**Minimum optical phonon frequency, maximum zone-centre phonon frequency without LO shift and density of crystals that contain scandium**

We consider 9 crystals that contain scandium. Their minimum optical phonon frequency, maximum zone-centre phonon frequency without LO shift and density were calculated at the PET-OMat-S level with UPET and are listed in the table.

| crystal | min. optical phonon at Γ (cm⁻¹) | max. phonon at Γ, no LO shift (cm⁻¹) | density (g/cm³) |
|---|---|---|---|
| ScZnSb (half-Heusler) | 105.8 | 176 | 5.62 |
| ScGaInN3 (P3m1) | 98.3 | 597 | 6.56 |
| Sc2ZnIr (Heusler) | 90.2 | 250 | 8.19 |
| Y6ScInN8 (C2/m) | 89.6 | 557 | 5.92 |
| YSc8AlGa2N12 (C2/m) | 86.0 | 642 | 4.78 |
| ScAl4BN6 (P3m1) | 72.4 | 1107 | 3.25 |
| Sc2Pd3Ru3C2 (P-4m2) | 64.0 | 599 | 8.70 |
| ScBN2 (R-3m) | -506.5 | 736 | 4.14 |
| YSc2BN4 (Pmmm) | -612.3 | 714 | 4.61 |

- Among these crystals, ScZnSb has the highest minimum optical phonon frequency, 105.8 cm⁻¹, and YSc2BN4 the lowest, -612.3 cm⁻¹.
- A higher maximum zone-centre phonon frequency without LO shift is mostly accompanied by a lower minimum optical phonon frequency in this set, though not in every case.
- ScAl4BN6 runs against this trend. Its maximum zone-centre phonon frequency without LO shift is higher than that of YSc2BN4 (1107 cm⁻¹ against 714 cm⁻¹), yet its minimum optical phonon frequency is higher (72.4 cm⁻¹ against -612.3 cm⁻¹).
- Taking only the 3 crystals that contain boron, the mean minimum optical phonon frequency comes to -348.8 cm⁻¹. Over all other entries it is 89.0 cm⁻¹.

Where a phonon frequency in the table is negative, it should be read as an imaginary frequency. This means that the structure is not stable in the form considered.